# Volume per atom and density of crystals of the CsCl type

This table gives calculated volume per atom and density for 11 crystals of the CsCl type. The method is B3LYP, and the calculations were done in VASP. The mean atomic mass is not a calculated result. It follows from the chemical formula.

| crystal | mean atomic mass (u) | volume per atom (Å³) | density (g/cm³) |
|---|---|---|---|
| WS | 107.95 | 13.9 | 12.9 |
| TaTe | 154.27 | 20.5 | 12.5 |
| PbTe | 167.40 | 34.1 | 8.2 |
| AlRu | 64.03 | 13.6 | 7.8 |
| TlCl | 119.91 | 31.5 | 6.3 |
| NbSi | 60.50 | 16.2 | 6.2 |
| TiSe | 63.42 | 17.1 | 6.2 |
| AlFe | 41.41 | 11.8 | 5.8 |
| TiAl | 37.42 | 16.3 | 3.8 |
| SiO | 22.04 | 11.6 | 3.2 |
| SiF | 23.54 | 14.5 | 2.7 |

PbTe has the largest volume per atom in the table, 34.1 Å³. The smallest volume per atom belongs to SiO, at 11.6 Å³. Crystals with a larger volume per atom tend to have a higher mean atomic mass as well. TiAl and AlRu go against this. Although TiAl has the larger volume per atom of the two (16.3 Å³ and 13.6 Å³), its mean atomic mass of 37.42 u is lower than the 64.03 u of AlRu. Likewise, NbSi has a larger volume per atom than WS (16.2 Å³ against 13.9 Å³), while its mean atomic mass is lower (60.50 u against 107.95 u).